The table lists the calculated density, formation energy and effective electron mass of 10 crystals of three elements, obtained with PBE in the unnamed plane-wave code.

```
crystal	structure	density (g/cm³)	formation energy (eV/atom)	electron mass (mₑ)
Mg3ZnSe4	P-43m	3.615	-1.11	0.169
Sr3SiSe	P3m1	3.473	-0.77	0.200
In4Br3Cl	Cm	4.521	-0.78	0.271
ScGa3O6	R-3	5.520	-2.20	0.287
Sc3Al2N5	C2/m	4.136	-1.50	0.344
HfWO5	I4mm	5.351	-2.58	0.462
PbSO4	Pmn2_1	5.307	-1.43	0.801
Zr3HfO8	I-42m	6.976	-3.39	0.847
Na3NbSe4	I-43m	3.744	-0.97	0.917
ScPS4	I-4	2.206	-0.79	1.233
```

Crystals with a higher formation energy generally have a lower density. In4Br3Cl departs from this: its formation energy is higher than that of Mg3ZnSe4 (-0.78 eV/atom against -1.11 eV/atom), yet its density is higher (4.521 g/cm³ against 3.615 g/cm³). The 4 crystals that contain oxygen have a mean density of 5.788 g/cm³, the others one of 3.616 g/cm³.